**Electron affinity and ionisation energy for films with (111) faces: calculated values**

The table below gives the electron affinity and ionisation energy of 13 films with (111) faces, as calculated with r2SCAN in GPAW.

| crystal | crystal structure | film | electron affinity (eV) | ionisation energy (eV) |
|---|---|---|---|---|
| K2S(111) | antifluorite | 12.7 Å | 0.8 | 3.32 |
| Rb2PtI6(111) | Fm-3m | 19.3 Å | 5.0 | 5.70 |
| K2PtBr6(111) | Fm-3m | 5.8 Å | 4.8 | 6.58 |
| Si(111) | diamond | 15.7 Å, H-capped | 3.8 | 4.86 |
| Sn(111) | diamond | 7.6 Å, H-capped | 4.3 | 4.81 |
| Cu2O(111) | Pn-3m | 12.1 Å | 4.1 | 4.77 |
| C(111) | diamond | 12.4 Å, H-capped | 0.4 | 3.54 |
| Ca2Si(111) | antifluorite | 12.4 Å | 2.0 | 2.90 |
| Na2S(111) | antifluorite | 7.5 Å | 1.2 | 4.17 |
| Cs2SeBr6(111) | Fm-3m | 18.5 Å | 4.3 | 6.45 |
| Mg2Si(111) | antifluorite | 14.6 Å | 2.6 | 3.34 |
| Cs2ZrI6(111) | Fm-3m | 6.7 Å | 3.7 | 6.01 |
| Rb2S(111) | antifluorite | 18.1 Å | 0.8 | 2.99 |

The electron affinity and the ionisation energy broadly rise together: the crystals with a larger electron affinity mostly have a higher ionisation energy. This does not hold for Ca2Si(111) and C(111). The electron affinity of Ca2Si(111) is larger (2.0 eV against 0.4 eV), but its ionisation energy is lower, at 2.90 eV against 3.54 eV.